Calculations with rigid-ion Morse in LAMMPS give the distance to the site's neighbours and change in volume per atom of the 11 point defects in crystals that contain oxygen shown in the table.

| crystal | crystal structure | defect | mean distance to neighbours (Å) | change in volume (%) |
|---|---|---|---|---|
| Ca2SnO4 | Pbam | Si-doped, cell of 28 atoms | 1.9090 | −2.92 |
| SnO2 | P4_2/mnm | Ge-doped, cell of 24 atoms | 1.9395 | −2.78 |
| BaO | NiAs type | Ca-doped, cell of 36 atoms | 2.5818 | −2.11 |
| TiO2 | Fd-3m | Ge-doped, cell of 24 atoms | 1.7220 | −1.38 |
| ZrGeO4 | I4_1/a | 25% Si | 1.6493 | −1.30 |
| Sr3Ti2O7 | I4/mmm | Ca-doped, cell of 24 atoms | 2.7388 | −1.23 |
| Mg3MnO4 | C2/m | Ni-doped, cell of 48 atoms | 2.1206 | −0.74 |
| MgSiO3 | C2/c | Zn-doped, cell of 40 atoms | 2.1416 | −0.25 |
| Mg2Zn3O5 | Imm2 | Ni-doped, cell of 30 atoms | 1.9758 | 0.13 |
| SrTiO3 | cubic perovskite | Sn-doped, cell of 40 atoms | 2.0260 | 1.41 |
| SiO2 | P3_121 | Ge-doped, cell of 27 atoms | 1.7063 | 3.01 |

No consistent connection between distance to the site's neighbours and change in volume per atom appears in the table. The distance to the site's neighbours of Ge-doped SnO2 (1.9395 Å) is close to that of Ni-doped Mg2Zn3O5 (1.9758 Å), while the change in volume per atom is −2.78 % and 0.13 % respectively.